Calculated lattice parameter a, minimum optical phonon frequency and maximum zone-centre phonon frequency without LO shift of crystals of the NiAs type

The calculations used PBE in Quantum ESPRESSO and cover 6 crystals of the NiAs type. For each, the table gives the lattice parameter a, minimum optical phonon frequency and maximum zone-centre phonon frequency without LO shift.

| crystal | a (Å) | min. optical phonon at Γ (cm⁻¹) | max. phonon at Γ, no LO shift (cm⁻¹) |
|---|---|---|---|
| TaN | 2.917 | 115.21 | 655 |
| HfN | 3.155 | 123.69 | 639 |
| LiCl | 3.599 | 110.08 | 435 |
| LiBr | 3.861 | 69.58 | 383 |
| LiI | 4.235 | 53.76 | 323 |
| PdBi | 4.318 | 86.22 | 171 |

- A larger lattice parameter a generally goes with a lower minimum optical phonon frequency, although not in every case.
- The tendency does not hold for HfN and TaN. Although HfN has a larger lattice parameter a, 3.155 Å compared with 2.917 Å, its minimum optical phonon frequency of 123.69 cm⁻¹ is higher than the 115.21 cm⁻¹ of TaN.
- Moving one element down its group gives the series LiCl 110.08 cm⁻¹, LiBr 69.58 cm⁻¹, LiI 53.76 cm⁻¹, and the minimum optical phonon frequency drops at every step.